We calculated the volume per atom and band gap of 11 crystals that contain lithium with HSE06 in the unnamed plane-wave code, and the table collects the results.

```json
[
  {"crystal": "KLi7O4", "structure": "P-43m", "volume per atom (Å³)": 9.87, "band gap (eV)": 5.6},
  {"crystal": "LiTa2AgO6", "structure": "R3", "volume per atom (Å³)": 11.58, "band gap (eV)": 4.0},
  {"crystal": "Li2Al2Te3Se", "structure": "C2", "volume per atom (Å³)": 28.14, "band gap (eV)": 3.2},
  {"crystal": "LiGa3As2Se2", "structure": "P-4m2", "volume per atom (Å³)": 23.13, "band gap (eV)": 1.6},
  {"crystal": "LiCo2Ge", "structure": "Heusler", "volume per atom (Å³)": 10.48, "band gap (eV)": 0.0},
  {"crystal": "LiTaNbAgO6", "structure": "R3", "volume per atom (Å³)": 11.58, "band gap (eV)": 3.8},
  {"crystal": "Li3AlGa2O6", "structure": "P-31m", "volume per atom (Å³)": 8.73, "band gap (eV)": 6.4},
  {"crystal": "LiPd", "structure": "CsCl type", "volume per atom (Å³)": 13.15, "band gap (eV)": 0.0},
  {"crystal": "LiAu8", "structure": "I4/mmm", "volume per atom (Å³)": 17.08, "band gap (eV)": 0.0},
  {"crystal": "LiAgB2O4", "structure": "I-4", "volume per atom (Å³)": 8.47, "band gap (eV)": 4.4},
  {"crystal": "LiNb2AgO6", "structure": "R3", "volume per atom (Å³)": 11.67, "band gap (eV)": 3.8}
]
```

The largest volume per atom belongs to Li2Al2Te3Se, at 28.14 Å³. The smallest belongs to LiAgB2O4, at 8.47 Å³. The band gap and the volume per atom tend to move in opposite directions: a larger band gap usually means a smaller volume per atom.

For Li2Al2Te3Se and LiCo2Ge, the band gap is 3.2 eV and 0.0 eV, and the volume per atom is 28.14 Å³ and 10.48 Å³. Here the crystal with the larger band gap has the larger volume per atom, against the tendency. Another exception is LiGa3As2Se2 compared with LiPd. Although LiGa3As2Se2 has the larger band gap, 1.6 eV against 0.0 eV for LiPd, it has a larger volume per atom: 23.13 Å³ against 13.15 Å³. Of the crystals listed, 6 contain oxygen. Their mean volume per atom is 10.32 Å³, compared with 18.40 Å³ for the others.